All values in the following table come from PET-OMAD-S+D3(BJ) calculations in UPET 0.3.1 and give the substitution energy and distance to the site's neighbours of 15 point defects in crystals that contain oxygen.

```
crystal     crystal structure                      defect  substitution energy (eV)  mean distance to neighbours (Å)
AlGa3O6                    Cm  Si-doped, cell of 30 atoms                      −1.5                             1.66
SiO2                     C2/c  Ge-doped, cell of 36 atoms                       3.7                             1.73
KNaTa2O6               P4/mmm   W-doped, cell of 30 atoms                       2.7                             1.93
SnO2                 I4_1/amd  Ti-doped, cell of 30 atoms                      −3.8                             1.97
Ta2O5                    C2/c  Au-doped, cell of 42 atoms                      11.4                             1.98
SiGeO4                P-42_1m  Sn-doped, cell of 24 atoms                       0.9                             2.00
GeSn3O8                  Cmmm  Ga-doped, cell of 24 atoms                       1.3                             2.00
CdMoTeO6              P-42_1m  Zn-doped, cell of 36 atoms                      −0.5                             2.00
HfTiO4                   C2/m  Zr-doped, cell of 36 atoms                       0.4                             2.06
SrTiO3       cubic perovskite  Lu-doped, cell of 40 atoms                       4.1                             2.07
Ga3InCu4O8               P2/m  Sn-doped, cell of 32 atoms                       1.5                             2.09
MgZnO2                    R3m   Y-doped, cell of 32 atoms                      −0.7                             2.12
Li2NbBiO6                  R3  Pb-doped, cell of 70 atoms                       0.9                             2.18
GaInCu2O4               P-3m1  Hg-doped, cell of 32 atoms                       4.3                             2.28
K3TaO8                  I-42m  Na-doped, cell of 24 atoms                       0.6                             2.62
```

In this table the distance to the site's neighbours and the substitution energy show no clear relation to each other. All defects here are neutral, and the energies are given for atoms exchanged with the pure elements.